For 9 crystals that contain iron we calculated the maximum zone-centre phonon frequency without LO shift, bulk modulus and Young's modulus with MACE-MPA-0 in MACE. The values are set out in the following table.

```
crystal      structure  max. phonon at Γ, no LO shift (cm⁻¹)  bulk modulus (GPa)  Young's modulus (GPa)
FeNi3       Cu3Au type                                 267.7              212.09                  266.4
Fe2CoNi8Pd      P4/mmm                                 255.6              204.07                  252.2
Fe3Co3Pt2         Pmmm                                 213.7              196.92                  217.3
Fe4Ni             C2/m                                 247.9              181.99                  200.0
Fe2Co2NiPd      P4/mmm                                 226.0              167.50                  146.5
MnFeNi3Pd3        Amm2                                 235.4              166.32                  196.4
Fe3C2             Pnma                                 489.9              158.71                  258.7
Fe3Cu5            P4mm                                 216.5              131.31                  119.8
CrAlFeSb          P2_1                                 291.4               91.55                   97.6
```

On the whole, crystals with a higher Young's modulus also have a higher bulk modulus. Fe3C2 and Fe4Ni are an exception: the Young's modulus of Fe3C2 is higher (258.7 GPa against 200.0 GPa), but its bulk modulus of 158.71 GPa is lower than that of Fe4Ni (181.99 GPa). FeNi3 shows the highest Young's modulus in the table, at 266.4 GPa, whilst CrAlFeSb shows the lowest, at 97.6 GPa.